For 9 crystals that contain molybdenum, we calculated the densities of states near the Fermi level with PW91, using GPAW. The results are collected in the following table. The structures used here come from an earlier relaxation with PBEsol. Unlike the other columns, the mean atomic mass is simply worked out from the formula.

```
crystal     structure  mean atomic mass (u)  DOS within 0.2 eV of the Fermi level (states/eV per atom)
TiCr2MoN4        Pmm2                 37.98                                                      0.466
TiAl3Ni3Mo        R3m                 50.11                                                      0.511
MoSi2          I4/mmm                 50.71                                                      0.085
Mo2AlN       P6_3/mmc                 58.22                                                      0.791
HfMo3N4         P-3m1                 65.30                                                      0.366
WMoSi4         P4/mmm                 65.36                                                      0.086
MoSiGe           I4mm                 65.55                                                      0.122
ZrMoSe5          I4mm                 83.15                                                      0.634
W3Mo4             R3m                133.62                                                      0.550
```

Of all crystals here, MoSi2 comes out with the lowest density of states near the Fermi level, 0.085 states/eV per atom. At the other end is Mo2AlN, with 0.791 states/eV per atom. For these crystals, the density of states near the Fermi level and the mean atomic mass appear to be unrelated. If you take only the 3 crystals that contain silicon, the mean density of states near the Fermi level is 0.098 states/eV per atom, compared with 0.553 states/eV per atom for the rest.